# Band gap, formation energy, density and mean nearest-neighbour distance across a set of crystals that contain indium

In VASP, with PBEsol, the band gap, formation energy, density and mean nearest-neighbour distance were calculated for 7 crystals that contain indium, and the table reports the results.

```
crystal	structure	band gap (eV)	formation energy (eV/atom)	density (g/cm³)	mean nearest-neighbour distance (Å)
GaInSbP3	P3m1	0.000	0.05	4.567	2.49
In4CuAg6Au	Cm	0.000	-0.06	10.578	2.85
GaIn3SbP3	Pmm2	0.000	-0.16	5.036	2.50
Al2InB5N8	I-4m2	2.986	-0.74	4.281	1.65
Sc3AlIn2N6	Pmm2	1.032	-1.12	5.843	2.20
Y3AlInN5	R3m	0.945	-1.27	6.236	2.32
Zn2GaInO5	P6_3/mmc	1.212	-1.68	6.190	1.98
```

Of the entries, 3 contain aluminium, and their mean band gap is 1.654 eV, compared with 0.303 eV for the remaining crystals. The mean nearest-neighbour distance and the band gap tend to move in opposite directions: crystals with a larger mean nearest-neighbour distance mostly show a smaller band gap.